Using r2SCAN in VASP 6.6.1, we calculated the distance to the site's neighbours, maximum gap near the Fermi level and change in volume per atom of 12 point defects in crystals that contain gallium, and the results are listed below.

| crystal | crystal structure | defect | mean distance to neighbours (Å) | max. gap near the Fermi level (eV) | change in volume (%) |
|---|---|---|---|---|---|
| GaIn5N6 | P3m1 | Ti-doped, cell of 36 atoms | 1.949 | 0.4 | −0.85 |
| AlGa2InSb4 | Pmm2 | 6.25% Ge | 2.556 | 0.4 | −1.41 |
| GaIn3P4 | Amm2 | 25% Se | 2.665 | 0.4 | 6.91 |
| GaAlAs2 | R3m | 12.5% Sn | 2.621 | 1.1 | 2.17 |
| Ga2AsP | P3m1 | Si-doped, cell of 32 atoms | 2.377 | 1.2 | 0.41 |
| GaAs | zinc blende | 6.25% Ge | 2.509 | 0.7 | 1.15 |
| AlGaIn2As4 | R3m | Si-doped, cell of 32 atoms | 2.470 | 0.2 | 0.42 |
| GaCd2AgTe4 | I-42m | Pb-doped, cell of 32 atoms | 2.989 | 0.3 | 2.53 |
| LiGaSe2 | I-42d | Zn-doped, cell of 32 atoms | 2.478 | 2.2 | 1.04 |
| GaInN2 | R3m | Cd-doped, cell of 28 atoms | 2.199 | 0.5 | 0.12 |
| Al3Ga2InN6 | Cm | O-doped, cell of 36 atoms | 2.053 | 2.2 | 0.38 |
| AgGaS2 | I-42d | Ge-doped, cell of 32 atoms | 2.482 | 0.6 | 0.78 |

There is a general tendency for the distance to the site's neighbours to be larger in crystals whose change in volume per atom is larger. Exceptions exist. Take Si-doped Ga2AsP: its change in volume per atom, 0.41 %, is larger than that of AlGa2InSb4 with 6.25% Ge, −1.41 %. Yet its distance to the site's neighbours, 2.377 Å, is smaller than that of AlGa2InSb4 with 6.25% Ge, 2.556 Å. At the top end of the change in volume per atom range sits GaIn3P4 with 25% Se with 6.91 %, and at the bottom end sits AlGa2InSb4 with 6.25% Ge with −1.41 %.